### Table of mean nearest-neighbour distance and maximum zone-centre phonon frequency without LO shift for crystals that contain tantalum

For 13 crystals that contain tantalum, the mean nearest-neighbour distance and maximum zone-centre phonon frequency without LO shift given here were calculated with PET-OMat-S, using UPET.

| crystal | structure | mean nearest-neighbour distance (Å) | max. phonon at Γ, no LO shift (cm⁻¹) |
|---|---|---|---|
| Ta2MnFe | P4/mmm | 2.649 | 254 |
| Ta3SiGe4 | P-43m | 2.470 | 306 |
| Ta4Co7Ni | C2/m | 2.507 | 368 |
| Ta2NbAl9 | Fmmm | 2.728 | 378 |
| Hf4Ta3VSi8 | Pmm2 | 2.617 | 386 |
| TaNi6Si4 | P-6m2 | 2.304 | 445 |
| TaNb2C3 | Amm2 | 2.274 | 515 |
| TaNbN2 | Pmm2 | 2.230 | 569 |
| Hf2TiTaN4 | Cmmm | 2.212 | 573 |
| Zr5TaC4 | P3m1 | 2.251 | 587 |
| Zr3Ta3C4 | P3m1 | 2.219 | 620 |
| Ta2NbC3 | P-6 | 2.147 | 747 |
| Ta3VO10 | Pmm2 | 1.896 | 883 |

The mean nearest-neighbour distance ranges from 1.896 Å for Ta3VO10 to 2.728 Å for Ta2NbAl9. The maximum zone-centre phonon frequency without LO shift and the mean nearest-neighbour distance tend to move in opposite directions: a higher maximum zone-centre phonon frequency without LO shift usually comes with a smaller mean nearest-neighbour distance. Ta2NbAl9 goes against this trend. Its maximum zone-centre phonon frequency without LO shift is higher than that of Ta3SiGe4, 378 cm⁻¹ against 306 cm⁻¹. Yet its mean nearest-neighbour distance is larger, 2.728 Å against 2.470 Å.